The table we put together listed the band gap and mean nearest-neighbour distance of 8 crystals of space group Pmmm that contain oxygen, all calculated with r2SCAN in VASP.

```
crystal	band gap (eV)	mean nearest-neighbour distance (Å)
ZnCd3O4	0.00	2.260
Ca3MgO4	4.46	2.288
MgHg3O4	0.00	2.210
Ba2LaAu3O7	0.00	2.226
MgCd3O4	0.42	2.256
BaZrHfPbO6	3.92	2.247
MgZn3O4	1.96	2.120
HfTiSi2O8	1.96	1.850
```

Here band gap did not follow mean nearest-neighbour distance in either direction in any clear way. The series MgZn3O4 2.120 Å, MgCd3O4 2.256 Å, MgHg3O4 2.210 Å showed no steady trend in mean nearest-neighbour distance down the group. For ZnCd3O4 and BaZrHfPbO6 the mean nearest-neighbour distance was practically the same (2.260 Å and 2.247 Å), while the band gap was not, with 0.00 eV for ZnCd3O4 and 3.92 eV for BaZrHfPbO6.